For 16 crystals that contain tantalum, the formation energy, volume per atom and density were calculated with r2SCAN in VASP 6.6.1. The results are listed in the table below. The mean atomic mass is not a calculated result. It follows directly from the chemical formula.

```
crystal,formation energy (eV/atom),mean atomic mass (u),volume per atom (Å³),density (g/cm³)
LuYTa2O8 (C2),-3.5739,62.81,12.1,8.6
KLaTa2O6 (Fm-3m),-3.0508,63.59,13.0,8.1
TiTaPb2O6 (P4/mmm),-2.4525,73.92,12.9,9.5
Ta3BiN4O4 (Cm),-1.5111,72.65,14.2,8.5
Ta5NbN6 (P-62m),-1.3741,90.14,11.4,13.1
TaNb7C4N4 (C2),-0.8474,58.46,11.2,8.7
TiTa2VC4 (P4/mmm),-0.7789,63.59,10.4,10.1
TaNb5As6 (P-6m2),-0.7672,91.25,17.6,8.6
TaNb2Cr3N6 (P31m),-0.7500,50.57,11.9,7.0
Ta5VC6 (P-3m1),-0.6827,85.65,10.8,13.2
Ta4FeTe4Se4 (F-43m),-0.5908,123.53,25.2,8.2
TaNbSi4 (P2),-0.4915,64.37,14.5,7.4
TaWMo2As2P2 (Pm),-0.4750,96.06,15.6,10.2
Ta6SiGe (Pm-3),-0.2366,148.30,16.8,14.6
TaNbW4 (Cmmm),-0.0612,168.20,16.5,16.9
TaAl (P3m1),-0.0382,103.97,17.2,10.0
```

The volume per atom ranges from 10.4 Å³ for TiTa2VC4 to 25.2 Å³ for Ta4FeTe4Se4. Crystals with a larger volume per atom tend to have a higher mean atomic mass.

The tendency does not hold for KLaTa2O6 and Ta5VC6. The volume per atom of KLaTa2O6, 13.0 Å³, is larger than that of Ta5VC6, 10.8 Å³, but its mean atomic mass, 63.59 u, is lower than the 85.65 u of Ta5VC6. Among the 3 crystals that contain carbon, the volume per atom averages 10.8 Å³, and among the others it averages 15.3 Å³.